Here we gather the calculated defect formation energy, maximum shift of a host atom and outward shift of the neighbours of 11 point defects in crystals that contain zinc. Every value was obtained with r2SCAN using VASP 6.6.1.

| crystal | crystal structure | defect | defect formation energy (eV) | max. shift of a host atom (Å) | mean outward shift of neighbours (Å) |
|---|---|---|---|---|---|
| Mg2ZnO3 | P2_1/m | Zn vacancy, cell of 23 atoms | 5.839 | 0.13 | 0.095 |
| ZnCd5Se3S3 | P3m1 | S-on-Se antisite (site 3 of 3), cell of 36 atoms | -0.156 | 0.10 | -0.086 |
| Zn3BeS4 | R3m | Zn-on-Be antisite, cell of 32 atoms | 0.194 | 0.16 | 0.135 |
| ZnCd3S4 | P-43m | Zn vacancy, cell of 31 atoms | 4.809 | 0.05 | 0.000 |
| MgZn2 | cubic Laves | Zn-on-Mg antisite, cell of 24 atoms | 0.981 | 0.06 | -0.011 |
| HfZn2 | cubic Laves | Zn-on-Hf antisite, cell of 24 atoms | -0.333 | 0.13 | 0.003 |
| Na2TaZnO4 | P-6m2 | Ta vacancy, cell of 31 atoms | 3.489 | 1.40 | 0.674 |
| Zn2Si2GeO8 | C2/m | O vacancy (site 4 of 4), cell of 25 atoms | 4.025 | 0.22 | -0.071 |
| MgZn3Se2S2 | P3m1 | S vacancy (next to 3 Mg and 1 Zn), cell of 31 atoms | 4.371 | 0.62 | -0.243 |
| Zn3SiGe2N6 | C2/m | Zn vacancy (site 2 of 2), cell of 35 atoms | 2.366 | 0.11 | 0.075 |
| MgZn2Se3 | P3m1 | Mg vacancy, cell of 23 atoms | 5.155 | 0.11 | -0.102 |

The outward shift of the neighbours does not appear to follow the maximum shift of a host atom in any clear way for these crystals. Averaged over the 3 crystals that contain oxygen, the outward shift of the neighbours comes to 0.233 Å. The remaining crystals give a mean of -0.029 Å. Of all the crystals in the table, the Ta vacancy in Na2TaZnO4 has the largest outward shift of the neighbours, at 0.674 Å, whereas the S vacancy in MgZn3Se2S2 has the smallest outward shift of the neighbours, at -0.243 Å.

Throughout, the defects carry no charge, and their energies assume that atoms are exchanged with the pure elements.